Below you'll find band gaps for 6 crystals of space group Ia-3. These are calculated values. I used VASP 6.6.1 with HSE06. The structures were relaxed with r2SCAN before these calculations. The mean atomic mass isn't a calculated result. It follows from the formula.

```
crystal	mean atomic mass (u)	band gap (eV)
Si	28.1	0.00
In2O3	55.5	2.57
Ga2O3	37.5	4.26
La2O3	65.2	4.96
Y2O3	45.2	5.66
Sc2O3	27.6	5.67
```

Si has the smallest band gap here, 0.00 eV. At the other end is Sc2O3, with 5.67 eV. I see no clear link between mean atomic mass and band gap in this table.

The series Sc2O3 5.67 eV, Y2O3 5.66 eV, La2O3 4.96 eV changes just one element, down a group. The band gap drops each time. Compare Si and Sc2O3. Their mean atomic masses are close, 28.1 u and 27.6 u. Their band gaps, 0.00 eV and 5.67 eV, are clearly apart.